Calculated maximum atomic spin moment and band gap of crystals of space group Cm that contain oxygen

For 7 crystals of space group Cm that contain oxygen, the table gives the maximum atomic spin moment and band gap as r2SCAN calculations in VASP 6.6.1 yield them. We take the geometries from an earlier relaxation with PBEsol.

```
crystal    max. spin moment of an atom (μB)  band gap (eV)
Mn3InAuO8                              3.01          0.534
Mn3TlAuO8                              2.92          0.000
NbVO4                                  1.77          0.000
LiTiV2O6                               1.53          0.219
NaTiV2O6                               1.51          0.256
Ti2NbVO8                               1.51          0.000
TiV2AgO6                               1.41          0.288
```

LiTiV2O6 and Ti2NbVO8 have nearly the same maximum atomic spin moment, 1.53 μB and 1.51 μB, but their band gap differs clearly: 0.219 eV against 0.000 eV. The band gap varies from crystal to crystal without any evident link to the maximum atomic spin moment.